Calculated maximum shift of a host atom, outward shift of the neighbours and defect formation energy of point defects in crystals that contain aluminium

Below are calculated values of maximum shift of a host atom, outward shift of the neighbours and defect formation energy for 14 point defects in crystals that contain aluminium. All calculations used SevenNet-0+D3(BJ) in SevenNet.

```
crystal         crystal structure                                                                                              defect  max. shift of a host atom (Å)  mean outward shift of neighbours (Å)  defect formation energy (eV)
AlGaInP3                       Cm  P vacancy (next to 1 Al, 2 Ga and 1 In), +1.6% biaxial strain in the (100) plane, cell of 35 atoms                            0.8                                  -0.2                         2.693
Al3GaO6                        R3                                                           O vacancy (site 1 of 2), cell of 39 atoms                            0.6                                  -0.1                         6.193
AlBiO3                        R3c                                                                         O vacancy, cell of 39 atoms                            0.5                                   0.2                         5.528
AlGa10InAs2P10                 P1                                                          P vacancy (site 6 of 10), cell of 23 atoms                            0.4                                  -0.3                         1.525
ScAl5N6                        R3                                                           N vacancy (site 2 of 4), cell of 23 atoms                            0.1                                   0.0                         5.569
Al5SbAs3P                      Cm                                                 Al vacancy (next to 2 As and 2 P), cell of 29 atoms                            0.3                                  -0.2                         2.715
Al2In3P5                     Imm2                                                                 In-on-Al antisite, cell of 30 atoms                            0.2                                   0.2                         0.886
NbAlO4                   P2_12_12                                                 O vacancy (next to 1 Al and 2 Nb), cell of 23 atoms                            0.2                                   0.1                         5.106
AlInO3                        R32                                                                        In vacancy, cell of 39 atoms                            0.5                                   0.1                         7.074
Al2GaSb3                     P3m1                                                Sb vacancy (next to 1 Al and 3 Ga), cell of 23 atoms                            1.1                                  -0.5                         2.125
AlAs                  zinc blende                                                                 Al-on-As antisite, cell of 32 atoms                            0.1                                   0.1                         3.328
Al3In3As5P                   Pmm2                                                   As-on-In antisite (site 2 of 3), cell of 24 atoms                            0.1                                  -0.1                         1.015
GaAlP2                      P-4m2                                                                  Ga-on-P antisite, cell of 32 atoms                            0.1                                   0.1                         1.857
Mg3AlGaO6                     R3m                                                           O vacancy (site 3 of 6), cell of 43 atoms                            0.1                                  -0.1                         6.142
```

For these crystals, the outward shift of the neighbours is not a useful indicator of the defect formation energy. The 5 crystals that contain oxygen have a mean defect formation energy of 6.009 eV. The others average 2.413 eV. The extremes of defect formation energy are 7.074 eV for the In vacancy in AlInO3 and 0.886 eV for the In-on-Al antisite in Al2In3P5.

The defects are neutral. Their energies are for atoms exchanged with the pure elements.